## Calculated density of states near the Fermi level, maximum atomic spin moment, degree of spin polarisation near the Fermi level and formation energy for crystals that contain iron

We run PBE calculations in VASP 6.6.1 on 10 crystals that contain iron and collect their density of states near the Fermi level, maximum atomic spin moment, degree of spin polarisation near the Fermi level and formation energy in the table below.

| crystal | structure | DOS within 0.2 eV of the Fermi level (states/eV per atom) | max. spin moment of an atom (μB) | degree of spin polarisation (%) | formation energy (eV/atom) |
|---|---|---|---|---|---|
| FeMo | R-3m | 1.256 | 1.600 | 15.14 | 0.32 |
| In2Fe3 | R-3m | 0.949 | 2.207 | 50.46 | 0.12 |
| La2FeMoSn2 | P-4m2 | 1.349 | 2.233 | 34.24 | −0.19 |
| InFe2Co | P4/mmm | 0.848 | 2.545 | 65.36 | 0.16 |
| Fe3Ni4Hg | Pmmm | 0.814 | 2.805 | 56.58 | 0.09 |
| Fe2Co3Ag3 | Pmmm | 0.824 | 2.953 | 65.20 | 0.35 |
| Fe2CoRh | Cmcm | 0.913 | 2.953 | 72.52 | −0.03 |
| Fe3Co2Pd5 | C2/m | 0.893 | 3.011 | 68.35 | −0.01 |
| FeHgPt2 | P4/mmm | 0.637 | 3.068 | 52.17 | −0.09 |
| LaTiFe2O6 | P3m1 | 0.217 | 3.794 | 99.98 | −2.00 |

Of all these crystals, FeMo shows the smallest maximum atomic spin moment at 1.600 μB, while LaTiFe2O6 reaches 3.794 μB, the largest maximum atomic spin moment here. The table shows a clear tendency. Crystals whose density of states near the Fermi level is higher mostly have a maximum atomic spin moment that is smaller. Fe3Co2Pd5 breaks this: its density of states near the Fermi level is 0.893 states/eV per atom against 0.814 states/eV per atom for Fe3Ni4Hg, so it has the higher density of states near the Fermi level, yet its maximum atomic spin moment of 3.011 μB is larger than the 2.805 μB of Fe3Ni4Hg.